**Crystals with the cubic perovskite structure, with calculated band gap and maximum atomic spin moment**

Listed below are 6 crystals with the cubic perovskite structure with their band gap and maximum atomic spin moment, as calculated with LAK in VASP. Before these calculations, all structures had been relaxed using r2SCAN. The mean atomic mass was not a calculated result. It followed directly from the chemical formula.

| crystal | band gap (eV) | max. spin moment of an atom (μB) | mean atomic mass (u) |
|---|---|---|---|
| NaNiF3 | 3.68 | 1.72 | 27.7 |
| KNiF3 | 3.61 | 1.73 | 31.0 |
| RbNiF3 | 3.55 | 1.74 | 40.2 |
| CsNiF3 | 3.41 | 1.75 | 49.7 |
| BiFeO3 | 0.00 | 4.09 | 62.6 |
| RuBiO3 | 0.00 | 0.86 | 71.6 |

The crystals with the larger band gap generally had the lower mean atomic mass. The band gap decreased at every step along NaNiF3 3.68 eV, KNiF3 3.61 eV, RbNiF3 3.55 eV, CsNiF3 3.41 eV, in which only one element changed, moving down its group.